The table lists the calculated formation energy, mean nearest-neighbour distance, density of states near the Fermi level and band gap of 10 crystals that contain indium, obtained with r2SCAN+rVV10 in VASP.

```
crystal                formation energy (eV/atom)  mean nearest-neighbour distance (Å)  DOS within 0.2 eV of the Fermi level (states/eV per atom)  band gap (eV)
Ga2In3Sb4As (R3m)                         -0.2112                                2.658                                                      0.025           0.00
HfInIrRu (F-43m)                          -0.7317                                2.779                                                      0.108           0.00
InB2Sb3 (Fmm2)                             0.7150                                2.244                                                      0.149           0.00
InBPN (P3m1)                              -0.0588                                2.115                                                      0.182           0.00
In2GeTe4 (R-3m)                           -0.2707                                2.906                                                      0.188           0.00
In2GeTe4 (R3m)                            -0.2846                                2.893                                                      0.214           0.00
In2Ge2Te5 (P-3m1)                         -0.2304                                2.879                                                      0.224           0.00
CaIn2C2 (P2/m)                             0.7423                                2.268                                                      0.257           0.00
InNiSn (half-Heusler)                     -0.2266                                2.662                                                      0.335           0.00
InCuSn (half-Heusler)                     -0.0263                                2.739                                                      0.340           0.00
```

- Among these crystals the mean nearest-neighbour distance is largest for In2GeTe4 (R-3m) (2.906 Å) and smallest for InBPN (2.115 Å).
- Mean nearest-neighbour distance and formation energy tend to move in opposite directions, a larger mean nearest-neighbour distance mostly going with a lower formation energy.
- The tendency does not hold for In2GeTe4 (R-3m) and HfInIrRu: the mean nearest-neighbour distance of In2GeTe4 (R-3m) is larger (2.906 Å against 2.779 Å), while its formation energy is higher (-0.2707 eV/atom against -0.7317 eV/atom).